Crystals of four elements: calculated minimum direct gaps

The minimum direct gaps given here for 8 crystals of four elements are results of revPBE calculations run in PySCF. Before these calculations, the structures were relaxed with PBE. Unlike the other columns, the mean atomic mass is not calculated but taken from the formula.

| crystal | structure | mean atomic mass (u) | minimum direct gap (eV) |
|---|---|---|---|
| BaSrTi2O6 | Pm | 41.67 | 2.6 |
| ScGaInN3 | P3m1 | 45.25 | 1.0 |
| Al2InBN4 | P3m1 | 29.45 | 1.3 |
| YAl2InN4 | P3m1 | 39.21 | 1.5 |
| Y3Sc4GaN8 | Pm | 39.27 | 0.4 |
| LiTi2BiO6 | Pmm2 | 40.76 | 3.1 |
| Ca4SeCI2 | C2/m | 63.14 | 1.1 |
| Y3Sc4InN8 | Pm | 42.09 | 0.5 |

Of all entries, LiTi2BiO6 has the largest minimum direct gap (3.1 eV) and Y3Sc4GaN8 the smallest minimum direct gap (0.4 eV). Sorting by the mean atomic mass gives no clear order in the minimum direct gap. Although YAl2InN4 and Y3Sc4GaN8 are close in mean atomic mass (39.21 u against 39.27 u), their minimum direct gaps are 1.5 eV and 0.4 eV.